Films with (110) faces: work function and density of states near the Fermi level

This entry covers 9 films with (110) faces. Their work function and density of states near the Fermi level come from PBE calculations run in VASP.

```
crystal          crystal structure    film  work function (eV)  DOS within 0.2 eV of the Fermi level (states/eV per atom)
MgAu(110)                CsCl type   4.7 Å               3.877                                                        0.5
TiTaSi4(110)                  C2/m  10.3 Å               3.658                                                        0.5
TiCo2Sn(110)               Heusler   6.5 Å               4.321                                                        0.6
TiNbRu2(110)                P4/mmm   4.4 Å               4.286                                                        0.9
TiCoCu2(110)                  Pmmm   6.5 Å               4.427                                                        1.0
Al2CoPtRu2(110)               P4mm   8.2 Å               4.818                                                        1.0
Ti2RuRe(110)               Heusler   8.8 Å               4.578                                                        1.0
Co3NiB2(110)                  Fmm2   7.2 Å               4.674                                                        1.1
IrRu(110)                   P4/mmm   7.7 Å               5.249                                                        1.3
```

For the 4 crystals that contain ruthenium, the mean density of states near the Fermi level is 1.1 states/eV per atom, while the other crystals average 0.7 states/eV per atom. Crystals with a higher density of states near the Fermi level mostly have a larger work function as well. It does not hold for TiNbRu2(110) and TiCo2Sn(110). Here the crystal with the higher density of states near the Fermi level, TiNbRu2(110) (0.9 states/eV per atom against 0.6 states/eV per atom), is also the one whose work function is smaller (4.286 eV against 4.321 eV).